## Maximum zone-centre phonon frequency without LO shift, elastic constant C12 and shear modulus of crystals that contain hafnium

I used SevenNet with SevenNet-l3i5 to calculate the maximum zone-centre phonon frequency without LO shift, elastic constant C12 and shear modulus of 15 crystals that contain hafnium, and the table lists the results.

```
crystal     structure  max. phonon at Γ, no LO shift (cm⁻¹)  C12 (GPa)  shear modulus (GPa)
ZrHf2SnS8         R3m                                   337         55                 23.6
ZrHf3N4          R-3m                                   474        172                121.4
ZrHf2TiN4       I-4m2                                   537        149                125.5
HfTi3TaN5         R3m                                   550        187                106.5
Zr3HfTi2N6      P-3m1                                   577        174                124.8
HfTi4NbN6        P3m1                                   591        190                121.0
Hf2SN2       P6_3/mmc                                   634        159                 62.5
Ba2HfMnO6      P4/mmm                                   667         93                 94.9
Hf2Ta2NbC5       R-3m                                   668        158                165.6
BaHf2PbO6      P4/mmm                                   710         88                 87.3
Ba2HfPbO6       Fm-3m                                   723         88                 72.8
HfZnO3            R3c                                   727        112                 72.5
Zr2HfPb3O9       P3m1                                   751         88                 49.5
HfSi4C5           I-4                                   764        132                 91.1
ZrHfGe2O8       I-4m2                                   856         75                 83.5
```

Among these crystals, the shear modulus reaches its maximum of 165.6 GPa for Hf2Ta2NbC5 and its minimum of 23.6 GPa for ZrHf2SnS8. The table shows a general trend of higher shear moduli in crystals with higher elastic constants C12. Compared with Ba2HfMnO6, Hf2SN2 has a higher elastic constant C12, 159 GPa against 93 GPa. Its shear modulus, however, is lower: 62.5 GPa for Hf2SN2 and 94.9 GPa for Ba2HfMnO6.